For 13 crystals that contain zinc we computed the volume per atom and band gap with HSE06 in the unnamed plane-wave code, and the results are collected in the table.

```
crystal                volume per atom (Å³)  band gap (eV)
ZnCd4Te4Se (R3m)                     32.746          1.258
HfZnCu2Se4 (I-4)                     23.505          2.105
ZnGeSb2 (I-42d)                      28.650          0.480
Zn3CdSe4 (Cm)                        24.572          2.016
LaZnAuSb2 (P3m1)                     27.919          0.198
Mg4ZnNi3O8 (P-6m2)                   11.049          2.782
Zn2CdSe3 (I2_12_12_1)                22.384          1.208
Zn2Cd2SeS3 (R3m)                     23.487          2.175
MgZn3Se4 (Pm)                        23.973          2.563
LaZnAl (P-6m2)                       24.064          0.000
ZnCdSn2O6 (R3)                       11.822          2.771
Zn3Be3TeSe5 (Cm)                     20.973          2.892
ZnAlSbSe (R3m)                       26.413          0.966
```

Most crystals with a larger volume per atom show a smaller band gap, but this holds as a tendency rather than a rule. The tendency does not hold for ZnCd4Te4Se and LaZnAl. The volume per atom of ZnCd4Te4Se is larger, 32.746 Å³ compared with 24.064 Å³, but its band gap, 1.258 eV, is larger than that of LaZnAl, 0.000 eV. A further exception is MgZn3Se4 compared with Zn2CdSe3: MgZn3Se4 has the larger volume per atom (23.973 Å³ against 22.384 Å³), yet its band gap is larger (2.563 eV against 1.208 eV). Of the crystals in the table, 3 contain antimony. Their mean volume per atom is 27.661 Å³, while the others have a mean of 21.857 Å³.